Data memo: density of states near the Fermi level and Fermi velocity of crystals with the Heusler structure

Scope: 12 crystals with the Heusler structure. Quantities: density of states near the Fermi level and Fermi velocity. Method: PW91, run in FLEUR. Before these calculations, all structures had been relaxed with PBE. The column for mean atomic mass follows directly from each formula and involves no calculation of the crystal.

| crystal | mean atomic mass (u) | DOS within 0.2 eV of the Fermi level (states/eV per atom) | mean Fermi velocity (×10⁵ m/s) |
|---|---|---|---|
| Zn2CuAu | 97.8 | 0.25 | 13.596 |
| Zn2AuPd | 108.5 | 0.32 | 11.258 |
| LuInCu2 | 104.2 | 0.35 | 7.189 |
| ScInCu2 | 71.7 | 0.38 | 6.029 |
| Al2CoIr | 76.3 | 0.42 | 3.382 |
| LuInAu2 | 170.9 | 0.42 | 9.032 |
| YInAu2 | 149.4 | 0.43 | 8.321 |
| Li2MnSn | 46.9 | 0.51 | 4.994 |
| MnGaCo2 | 60.6 | 0.58 | 1.936 |
| ZnCo2Ge | 64.0 | 0.64 | 2.869 |
| MnInNi2 | 71.8 | 0.69 | 4.660 |
| VCo2Ge | 60.4 | 0.88 | 1.825 |

The density of states near the Fermi level and the Fermi velocity tend to move in opposite directions. Where the density of states near the Fermi level is higher, the Fermi velocity is mostly lower. LuInAu2 departs from the tendency relative to LuInCu2: a higher density of states near the Fermi level (0.42 states/eV per atom against 0.35 states/eV per atom) with a higher Fermi velocity (9.032 ×10⁵ m/s against 7.189 ×10⁵ m/s). The density of states near the Fermi level ranges from 0.25 states/eV per atom for Zn2CuAu to 0.88 states/eV per atom for VCo2Ge.